Comparing work function, density of states near the Fermi level and surface energy across films with (010) faces that contain ruthenium

For this part of the report we calculated the work function, density of states near the Fermi level and surface energy of 8 films with (010) faces that contain ruthenium using PBE in Quantum ESPRESSO, and the results are collected in the table.

| crystal | crystal structure | film | work function (eV) | DOS within 0.2 eV of the Fermi level (states/eV per atom) | surface energy (J/m²) |
|---|---|---|---|---|---|
| TaNb3Ru4(010) | Cmmm | 12.0 Å | 4.38 | 0.899 | 2.83 |
| PtRu2(010) | Immm | 5.7 Å | 4.90 | 1.469 | 2.78 |
| RhRu3(010) | Pmmn | 6.5 Å | 5.10 | 1.403 | 2.49 |
| Zr3Ru2WSi3(010) | Amm2 | 11.9 Å | 3.92 | 0.648 | 2.47 |
| MnRuP2(010) | Pmc2_1 | 18.3 Å | 4.24 | 0.602 | 2.31 |
| Ru2AsP(010) | Pmc2_1 | 13.0 Å | 4.16 | 0.531 | 1.87 |
| Ru2SbP(010) | Pmn2_1 | 12.9 Å | 4.36 | 0.740 | 1.34 |
| TiRuO4(010) | Cmmm | 13.3 Å | 5.88 | 0.500 | 0.49 |

In general, the density of states near the Fermi level and the surface energy go up together, although not in every case. Ru2SbP(010) and MnRuP2(010) depart from this pattern. The density of states near the Fermi level is higher for Ru2SbP(010) (0.740 states/eV per atom) than for MnRuP2(010) (0.602 states/eV per atom), yet the surface energy of Ru2SbP(010), at 1.34 J/m², is lower than the 2.31 J/m² found for MnRuP2(010).